Calculated mean nearest-neighbour distance, maximum zone-centre phonon frequency without LO shift and elastic constant C12 of crystals of the CsCl type

The following 8 crystals of the CsCl type were calculated with PBEsol, using VASP. For each crystal the table shows the mean nearest-neighbour distance, maximum zone-centre phonon frequency without LO shift and elastic constant C12.

| crystal | mean nearest-neighbour distance (Å) | max. phonon at Γ, no LO shift (cm⁻¹) | C12 (GPa) |
|---|---|---|---|
| KBr | 3.4089 | 90.0 | 5.7 |
| LiGd | 3.1918 | 317.9 | 21.8 |
| MgHg | 2.9768 | 164.9 | 52.1 |
| TiBe | 2.5157 | 490.0 | 103.5 |
| BeAu | 2.5356 | 282.6 | 141.8 |
| AlFe | 2.4647 | 359.8 | 145.5 |
| FePd | 2.5968 | 180.4 | 209.9 |
| CoMo | 2.5642 | 143.0 | 300.0 |

Looking at the mean nearest-neighbour distance column, the largest value is 3.4089 Å for KBr and the smallest is 2.4647 Å for AlFe. The maximum zone-centre phonon frequency without LO shift and the mean nearest-neighbour distance tend to move in opposite directions here: a higher maximum zone-centre phonon frequency without LO shift usually comes with a smaller mean nearest-neighbour distance. The trend does not hold for LiGd and CoMo. The maximum zone-centre phonon frequency without LO shift is 317.9 cm⁻¹ for LiGd and 143.0 cm⁻¹ for CoMo, while the mean nearest-neighbour distance is 3.1918 Å and 2.5642 Å respectively, so the mean nearest-neighbour distance of LiGd is larger.